In this exercise we work with 10 crystals that contain bromine, whose band gap and volume per atom were computed at the PBEsol level in GPAW.

```
crystal        structure  band gap (eV)  volume per atom (Å³)
TlSbPBr              R3m          0.000                27.294
CsCdI2Br              C2          1.337                37.548
Ti2BrNF2            Pmmm          0.000                14.039
Na2Li2AsBr           R3m          0.000                25.352
Cs2SnPbBr3Cl3       Cmmm          0.686                36.896
K5Br2Cl3            Immm          4.582                31.958
K2CuPbBr6          Fm-3m          0.000                31.474
Rb3Ge3I6Br2Cl         Cm          0.514                36.825
K2ScTlBr6          Fm-3m          2.670                36.855
Cs2HgGeBr6        P4/mmm          0.000                33.419
```

The volume per atom ranges from 14.039 Å³ for Ti2BrNF2 up to 37.548 Å³ for CsCdI2Br. If the rows are compared pairwise, the one with the larger band gap usually also has the larger volume per atom.

Against the tendency, K5Br2Cl3 combines a larger band gap than Cs2SnPbBr3Cl3 (4.582 eV against 0.686 eV) with a volume per atom that is smaller (31.958 Å³ against 36.896 Å³). If only the 3 crystals that contain caesium are taken, the mean volume per atom is 35.954 Å³. Without them it is 29.114 Å³.